**Crystals that contain bromine, calculated minimum optical phonon frequency, maximum zone-centre phonon frequency without LO shift, volume per atom and band gap**

The table below lists the minimum optical phonon frequency, maximum zone-centre phonon frequency without LO shift, volume per atom and band gap of 8 crystals that contain bromine, calculated with PBEsol in Quantum ESPRESSO 7.5.

| crystal | min. optical phonon at Γ (cm⁻¹) | max. phonon at Γ, no LO shift (cm⁻¹) | volume per atom (Å³) | band gap (eV) |
|---|---|---|---|---|
| Rb2PdBr6 (Fm-3m) | 22 | 260 | 30.5 | 0.391 |
| SrCaPBr (P4/mmm) | 69 | 211 | 27.4 | 0.000 |
| CsPbBrCl2 (P4/mmm) | -40 | 127 | 37.1 | 1.529 |
| Au3BrCl2 (I4/mmm) | 26 | 192 | 21.3 | 0.000 |
| In2BrCl (R-3m) | 40 | 121 | 32.3 | 0.869 |
| AgBr (wurtzite) | 18 | 147 | 29.0 | 0.912 |
| TlPbBr3 (cubic perovskite) | -48 | 113 | 39.5 | 1.386 |
| CsCdBr3 (P6_3/mmc) | 20 | 182 | 33.7 | 2.812 |

- Rb2PdBr6 came out with the highest maximum zone-centre phonon frequency without LO shift, 260 cm⁻¹, while TlPbBr3 had the lowest maximum zone-centre phonon frequency without LO shift, 113 cm⁻¹.
- In most cases, the crystals with the higher maximum zone-centre phonon frequency without LO shift showed the smaller volume per atom.
- The trend did not hold for Rb2PdBr6 and Au3BrCl2: Rb2PdBr6 had the higher maximum zone-centre phonon frequency without LO shift (260 cm⁻¹, against 192 cm⁻¹ for Au3BrCl2), but its volume per atom, 30.5 Å³, was larger than that of Au3BrCl2, 21.3 Å³.

Calculated with PBEsol, band gaps are usually below the measured ones. A negative entry in the phonon table marked an imaginary frequency, and such an entry showed that the structure was not stable in this form.